Elastic constant C12, lattice parameter a, elastic constant C13 and elastic constant C11 for a set of crystals of space group P3m1 that contain bromine

Below are calculated values of the elastic constant C12, lattice parameter a, elastic constant C13 and elastic constant C11 for 7 crystals of space group P3m1 that contain bromine. The method is rev-vdW-DF2, and the program is VASP.

```
crystal   C12 (GPa)  a (Å)  C13 (GPa)  C11 (GPa)
CdPb2Br6         16  4.241         10      30.94
SnIBr            10  4.410         10      30.76
PbIBr            10  4.494         10      29.41
GeIBr            12  4.135         10      44.28
CdIBr            17  4.156         10      44.22
BaIBr            10  5.043          9      28.21
SrIBr             9  4.645          8      29.48
```

The lattice parameter a and the elastic constant C11 tend to move in opposite directions. Where the lattice parameter a is larger, the elastic constant C11 is mostly lower. The tendency fails for SrIBr and PbIBr. Of the two, SrIBr has the larger lattice parameter a, with 4.645 Å against 4.494 Å. But the elastic constant C11 of SrIBr is higher: 29.48 GPa against 29.41 GPa. The lattice parameter a is largest for BaIBr, with 5.043 Å. It is smallest for GeIBr, with 4.135 Å. Along GeIBr 4.135 Å, SnIBr 4.410 Å, PbIBr 4.494 Å, one element is replaced by the next one down its group. Each step raises the lattice parameter a.